## Table of calculated formation energy, minimum optical phonon frequency, maximum zone-centre phonon frequency without LO shift and mean nearest-neighbour distance: crystals that contain aluminium

Listed below are 13 crystals that contain aluminium together with their formation energy, minimum optical phonon frequency, maximum zone-centre phonon frequency without LO shift and mean nearest-neighbour distance. Each value comes from a calculation with SevenNet-0 in SevenNet.

\begin{tabular}{lrrrr}
\hline
crystal & formation energy (eV/atom) & min. optical phonon at Γ (cm⁻¹) & max. phonon at Γ, no LO shift (cm⁻¹) & mean nearest-neighbour distance (Å) \\
\hline
Al2B3P2N3 (Cm) & -0.5743 & -242.13 & 970.2 & 1.6966 \\
Al3B5C (Amm2) & 0.0109 & -131.28 & 1044.0 & 1.8363 \\
LiAlF4 (R-3m) & -3.0564 & -162.87 & 708.5 & 1.9377 \\
ScAl2InN4 (P-42m) & -1.0570 & 165.87 & 661.5 & 1.9879 \\
BaAl2SnO6 (R32) & -2.3320 & -213.15 & 723.1 & 2.0157 \\
BaAl2SnO6 (I-42m) & -2.3527 & -188.51 & 662.4 & 2.0444 \\
AlCuRh (Pmmm) & -0.3224 & 38.49 & 361.2 & 2.4987 \\
Al4CoNiRu2 (R-3m) & -0.6991 & 100.31 & 313.9 & 2.5229 \\
Al6CuPt2 (I4/mmm) & -0.6999 & 62.86 & 294.1 & 2.5393 \\
Al2CuPtRu2 (P4mm) & -0.4339 & 76.18 & 358.3 & 2.5522 \\
TiAlCoIr (P4mm) & -0.7707 & 122.01 & 351.4 & 2.5546 \\
TiAl2Ag (I-4m2) & -0.2416 & 111.45 & 284.2 & 2.7623 \\
Zr10Al3Sn3 (P-62m) & -0.4841 & 50.63 & 267.0 & 2.8660 \\
\hline
\end{tabular}

The mean nearest-neighbour distance ranges from 1.6966 Å for Al2B3P2N3 to 2.8660 Å for Zr10Al3Sn3. The mean nearest-neighbour distance and the maximum zone-centre phonon frequency without LO shift mostly move in opposite directions. A crystal with a larger mean nearest-neighbour distance usually has a lower maximum zone-centre phonon frequency without LO shift. One exception: Al2CuPtRu2 has a larger mean nearest-neighbour distance than Al4CoNiRu2 (2.5522 Å against 2.5229 Å), while the maximum zone-centre phonon frequency without LO shift of Al2CuPtRu2 is higher (358.3 cm⁻¹ against 313.9 cm⁻¹). For reading the phonon table: a negative frequency is an imaginary one, and its presence means that this form of the structure is not stable. The calculations do not establish that every crystal here can be made, and a few exist only on paper.